**Results for crystals that contain oxygen: volume per atom, effective hole mass and effective electron mass**

We calculated the volume per atom, effective hole mass and effective electron mass of 15 crystals that contain oxygen with PBE+D3, using CP2K 2026.2, and the results are given below.

```
crystal                volume per atom (Å³)  hole mass (mₑ)  electron mass (mₑ)
BaO (rock salt)                       21.54           1.031               0.489
AlInO3 (R3c)                          10.44           2.698               0.277
Ba3CaMg2B3O9F3 (R3)                   14.54           4.727               0.501
CO2 (Fddd)                             8.27           1.236               0.600
SrCaO2 (P-6m2)                        15.56           0.795               0.727
Ba3Mg2CdB3O9F3 (R3)                   14.50           2.795               0.531
Ba3Zn3As2TeO14 (P321)                 15.79           3.941               0.482
MgGeO3 (Pnma)                          9.61           1.173               0.352
SO3 (R-3c)                             8.02           1.915               0.570
MgZn3Cd2O6 (Cm)                       13.67           0.390               0.124
Ge2CO2 (I-4m2)                        12.37           0.681               0.280
Si3CO8 (C2)                           11.53           2.132               0.836
CaZnSn2O4 (I4mm)                      18.25           1.658               0.377
ZnSn3O4 (Amm2)                        18.11           0.838               0.399
MgZn3O4 (Cm)                          12.28           0.642               0.199
```

Of all entries, the volume per atom was largest for BaO (21.54 Å³) and smallest for SO3 (8.02 Å³). No clear relation between volume per atom and effective electron mass showed up in this table.

These results did not establish that all the crystals can be made, and some of them exist only on paper.